## Iron-doped crystals: density of states near the Fermi level and substitution energy

Quantum ESPRESSO calculations at the PBEsol level provide the density of states near the Fermi level and substitution energy listed here for 9 iron-doped crystals.

| crystal | crystal structure | defect | DOS within 0.4 eV of the Fermi level (states/eV per atom) | substitution energy (eV) |
|---|---|---|---|---|
| Sc3AlN | Pm-3m | Fe-doped, cell of 35 atoms | 0.54 | 2.329 |
| ZnNiSb | half-Heusler | Fe-doped, cell of 24 atoms | 0.45 | 1.044 |
| CoNiSn4 | P4/mmm | Fe-doped, cell of 24 atoms | 0.48 | 0.841 |
| LaNi2Ge2 | I4/mmm | Fe-doped, cell of 25 atoms | 0.76 | 0.631 |
| AlCo | WC type | Fe-doped, cell of 36 atoms | 0.74 | 0.340 |
| YCo2B2 | I4/mmm | Fe-doped, cell of 25 atoms | 0.40 | 0.221 |
| Ta2Ni | I4/mcm | Fe-doped, cell of 24 atoms | 0.92 | 0.168 |
| TaCo2 | cubic Laves | Fe-doped, cell of 24 atoms | 1.36 | -0.030 |
| Ni | fcc | Fe-doped, cell of 27 atoms | 1.35 | -0.433 |

Where the substitution energy is higher, the density of states near the Fermi level tends to be lower. Against the tendency, Fe-doped Sc3AlN has a higher substitution energy than Fe-doped YCo2B2 (2.329 eV against 0.221 eV) and still a density of states near the Fermi level that is higher, 0.54 states/eV per atom against 0.40 states/eV per atom. Of all entries, Fe-doped TaCo2 has the highest density of states near the Fermi level, at 1.36 states/eV per atom, and Fe-doped YCo2B2 the lowest, at 0.40 states/eV per atom. Defect energies refer to neutral defects and to atoms exchanged with the pure elements.